### Fermi velocity, degree of spin polarisation near the Fermi level and density of states near the Fermi level of crystals that contain aluminium

The table lists Fermi velocity, degree of spin polarisation near the Fermi level and density of states near the Fermi level for 8 crystals that contain aluminium, calculated with PW91 in FLEUR. The crystal structures used here had been relaxed beforehand with PBEsol. The mean atomic mass is not a result of the calculations, but follows directly from the chemical formula.

```
crystal   structure  mean atomic mass (u)  mean Fermi velocity (×10⁵ m/s)  degree of spin polarisation (%)  DOS within 0.2 eV of the Fermi level (states/eV per atom)
AlCo2Ir      P4/mmm                    84                            2.61                             4.52                                                        1.2
AlCo2Ir        Immm                    84                            2.39                            54.15                                                        1.0
AlCo2Ag     Heusler                    63                            2.17                            66.78                                                        1.3
AlCoNiRh      I-4m2                    62                            2.58                            45.47                                                        1.0
AlCo2Ru     Heusler                    61                            3.20                            18.85                                                        0.7
AlCo2Mo     Heusler                    60                            2.44                            42.02                                                        0.8
AlCoNiCu      I-4m2                    52                            1.86                            63.00                                                        1.2
Mn2ZnAl      P4/mmm                    51                            3.78                            46.42                                                        0.7
```

Among these crystals, AlCo2Ag has the highest degree of spin polarisation near the Fermi level, 66.78 %, and AlCo2Ir (P4/mmm) has the lowest, 4.52 %. On the whole, degree of spin polarisation near the Fermi level and Fermi velocity move in opposite directions here: where the degree of spin polarisation near the Fermi level is higher, the Fermi velocity is mostly lower. A departure from this pattern is seen for Mn2ZnAl and AlCo2Ir (P4/mmm). Their degrees of spin polarisation near the Fermi level are 46.42 % and 4.52 %, so Mn2ZnAl has the higher degree of spin polarisation near the Fermi level, but the Fermi velocities are 3.78 ×10⁵ m/s and 2.61 ×10⁵ m/s, so the Fermi velocity of Mn2ZnAl is higher.